The minimum direct gap and mean nearest-neighbour distance of films that contain oxygen

I ran PBE calculations in VASP for 19 films that contain oxygen, and the table collects the resulting minimum direct gap and mean nearest-neighbour distance.

| crystal | crystal structure | film | minimum direct gap (eV) | mean nearest-neighbour distance (Å) |
|---|---|---|---|---|
| SiCO4(010) | – | 8 Å, O at the surface | 5.58 | 1.4126 |
| CO2(100) | P4_12_12 | 6.1 Å | 5.03 | 1.2944 |
| MgBe3O4(010) | Cm | 7.1 Å | 3.88 | 1.6361 |
| SiO2(001) | P4_12_12 | 12.4 Å | 3.71 | 1.6040 |
| ZrHfO4(010) | Pc | 5.1 Å | 3.44 | 2.0099 |
| MgTa2O6(100) | P4_2/mnm | 4.8 Å | 3.37 | 1.8935 |
| Li2TaNbO6(010) | Amm2 | 10.0 Å | 2.98 | 1.8961 |
| HfSnO4(010) | P2_1/m | 7.0 Å | 2.89 | 1.9987 |
| LaTi2TaO8(100) | I-4m2 | 10.6 Å | 2.78 | 1.8775 |
| ZrTiO4(001) | P2_1 | 15.4 Å | 2.64 | 1.9796 |
| LuTiClO3(100) | C2/m | 9.5 Å | 2.57 | 2.0431 |
| LuYO3(11-20) | P3m1 | 5.4 Å | 2.40 | 2.1199 |
| Y2SeO2(11-20) | P-3m1 | 3.8 Å | 2.35 | 2.2646 |
| TiO2(010) | Pbca | 13.9 Å | 2.26 | 1.8798 |
| ZnP2O6(001) | C2/c | 7.1 Å | 1.92 | 1.5764 |
| BaO(110) | rock salt | 11.9 Å | 1.72 | 2.5680 |
| Zr3Ti3S4O8(001) | – | 8 Å, S at the surface | 1.46 | 2.0472 |
| KLaPdO3(100) | C2/m | 6.5 Å | 0.62 | 2.2700 |
| LaZnSbO(100) | P4/nmm | 6.4 Å | 0.29 | 2.4759 |

Crystals with a larger mean nearest-neighbour distance mostly turn out to have a smaller minimum direct gap. ZrHfO4(010) and ZnP2O6(001) break the pattern. With 2.0099 Å, ZrHfO4(010) has the larger mean nearest-neighbour distance (against 1.5764 Å for ZnP2O6(001)), while its minimum direct gap of 3.44 eV is larger than the 1.92 eV of ZnP2O6(001). Splitting the table in two, I get a mean minimum direct gap of 1.23 eV for the 3 crystals that contain lanthanum and of 3.01 eV for the rest.